We computed density and volume per atom with optB88-vdW in CP2K for 11 crystals of three elements, and the table gives the results. The mean atomic mass simply comes from the formula and is not an output of the calculations.

```
crystal         structure  density (g/cm³)  mean atomic mass (u)  volume per atom (Å³)
TiCl2F2              Cmmm             2.29                  31.4                 22.77
Al2PN                 R3m             2.69                  24.7                 15.27
Li2PtH6             Fm-3m             4.76                  23.9                  8.33
AlCuO2               R-3m             4.97                  30.6                 10.24
SnSeS                P3m1             4.99                  76.6                 25.49
WMoO6                Amm2             6.11                  47.0                 12.76
AlGaBi2             P-4m2             6.34                 128.7                 33.71
BaSnO3   cubic perovskite             6.79                  60.8                 14.88
ZrWSe4               P2/m             7.00                  98.5                 23.37
TaSeS               P-6m2             7.60                  97.3                 21.26
Bi2TeO2               R3m             8.48                 115.5                 22.61
```

As a rule, crystals with a higher mean atomic mass here also have a larger volume per atom, though not every pair follows it. The tendency does not hold for Bi2TeO2 and SnSeS. The mean atomic mass is 115.5 u for Bi2TeO2 and 76.6 u for SnSeS, while the volume per atom is 22.61 Å³ and 25.49 Å³ respectively, so the volume per atom of Bi2TeO2 is smaller. The largest volume per atom in the table belongs to AlGaBi2 (33.71 Å³), the smallest to Li2PtH6 (8.33 Å³).